Calculated mean nearest-neighbour distance and density of crystals of space group Pnma

For 14 crystals of space group Pnma, the mean nearest-neighbour distance and density below were calculated with SevenNet-0 in SevenNet. The mean atomic mass is not a calculated result. It follows from the formula.

```
crystal,mean nearest-neighbour distance (Å),density (g/cm³),mean atomic mass (u)
LiScO2,2.02,2.896,21
Pt3B,2.13,18.028,149
MoGe2,2.61,8.277,80
CrAs,2.49,6.576,63
NaTaO3,2.09,6.889,50
AlHO2,1.38,3.313,15
SrNbO3,2.17,5.591,46
V2O3,2.04,5.040,30
YNiO3,2.01,5.873,39
SrH2,2.47,3.320,30
CoAs,2.31,8.259,67
FeHO2,1.42,4.149,22
MgGeO3,1.95,5.030,29
BiBrO,2.50,7.366,102
```

As a tendency, the density is higher where the mean atomic mass is higher. SrH2 and MgGeO3 go against it. Although the mean atomic mass of SrH2 (30 u) is higher than that of MgGeO3 (29 u), its density (3.320 g/cm³) is lower than the 5.030 g/cm³ of MgGeO3. Density is mean atomic mass over volume per atom. The atoms of SrH2 are heavier than those of MgGeO3, but its volume per atom, 14.945 Å³ against 9.569 Å³, is larger by more, so SrH2 is the less dense.